For 10 crystals of space group R-3m that contain cobalt, I give the density of states near the Fermi level and net spin moment per atom below. These are calculated values, obtained with LAK as implemented in VASP 6.6.1. All calculations start from structures relaxed with PBEsol.

```
crystal	DOS within 0.2 eV of the Fermi level (states/eV per atom)	net moment per atom (μB)
Co3Sn2S2	0.255	0.44
Fe3Co	0.302	2.44
AlCo	0.495	0.75
Al3Co2	0.526	0.52
FeCo	0.718	2.28
Co3Ir	0.732	1.63
FeCoNi2	0.849	1.53
CoNi	0.948	1.28
CoPd	0.962	1.10
CoNi2Ru	1.120	1.04
```

Fe3Co has the largest net spin moment per atom here (2.44 μB), while Co3Sn2S2 has the smallest (0.44 μB). The net spin moment per atom does not follow the density of states near the Fermi level in any clear way here. Mean net spin moment per atom: 2.08 μB for the 3 crystals that contain iron, 0.97 μB for all others.